**Net spin moments per atom in crystals that contain rubidium**

This table covers 12 crystals that contain rubidium. Its columns hold the net spin moments per atom, which we obtain from r2SCAN calculations in VASP 6.6.1. The calculations start from crystal structures that PBE+U has already relaxed. Unlike the other columns, the mean atomic mass is not a calculated result but follows from the formula.

\begin{tabular}{lrrr}
\hline
crystal & structure & net moment per atom (μB) & mean atomic mass (u) \\
\hline
RbMn4F13 & I-4 & 0.889 & 30.7 \\
CsRb2MnF5 & P4/mbm & 0.555 & 50.4 \\
RbK5Mn2O7 & Pc & 0.400 & 33.5 \\
Rb4MnNi2O6 & C2/m & 0.385 & 46.9 \\
Rb3Fe2CoF9 & P4/mmm & 0.355 & 39.9 \\
RbCrTlF6 & Imma & 0.306 & 50.6 \\
CsRb2Ni3F9 & R-3m & 0.133 & 43.4 \\
Rb6TiCrO7 & Pc & 0.133 & 48.3 \\
RbVNiF6 & Imma & 0.000 & 34.3 \\
RbMgMnF6 & Imma & 0.000 & 31.0 \\
CsRbFeO2 & P2\_12\_12\_1 & 0.000 & 61.2 \\
Rb2KMn2F7 & I4/mmm & 0.000 & 37.7 \\
\hline
\end{tabular}

A similar mean atomic mass does not guarantee a similar net spin moment per atom: RbMn4F13 and RbMgMnF6 give 30.7 u and 31.0 u, but 0.889 μB and 0.000 μB. In this table, the mean atomic mass and the net spin moment per atom show no clear relation. Such calculations say nothing about whether each crystal can be made. Some of the crystals listed exist only on paper.